The table below lists the effective electron mass and minimum direct gap of 12 crystals of space group Cmcm, as calculated with PBEsol in VASP.

```json
[
  {"crystal": "KAuS", "electron mass (mₑ)": 0.4, "minimum direct gap (eV)": 2.150},
  {"crystal": "SiO2", "electron mass (mₑ)": 0.6, "minimum direct gap (eV)": 5.508},
  {"crystal": "KAgO2", "electron mass (mₑ)": 1.1, "minimum direct gap (eV)": 1.444},
  {"crystal": "Sc2InN3", "electron mass (mₑ)": 0.5, "minimum direct gap (eV)": 1.268},
  {"crystal": "Rb2AgSb", "electron mass (mₑ)": 0.4, "minimum direct gap (eV)": 1.234},
  {"crystal": "RbClO4", "electron mass (mₑ)": 0.6, "minimum direct gap (eV)": 5.684},
  {"crystal": "CsAuO", "electron mass (mₑ)": 1.0, "minimum direct gap (eV)": 1.613},
  {"crystal": "Na2Si2Se5", "electron mass (mₑ)": 0.3, "minimum direct gap (eV)": 2.487},
  {"crystal": "ThZnSe3", "electron mass (mₑ)": 0.2, "minimum direct gap (eV)": 0.663},
  {"crystal": "BaCdSO", "electron mass (mₑ)": 0.2, "minimum direct gap (eV)": 1.612},
  {"crystal": "Rb2PbO3", "electron mass (mₑ)": 0.4, "minimum direct gap (eV)": 1.311},
  {"crystal": "CsCu2F3", "electron mass (mₑ)": 1.4, "minimum direct gap (eV)": 1.013}
]
```

In this table, the effective electron mass and the minimum direct gap show no clear relation to each other. The largest minimum direct gap in the table belongs to RbClO4 (5.684 eV), the smallest to ThZnSe3 (0.663 eV).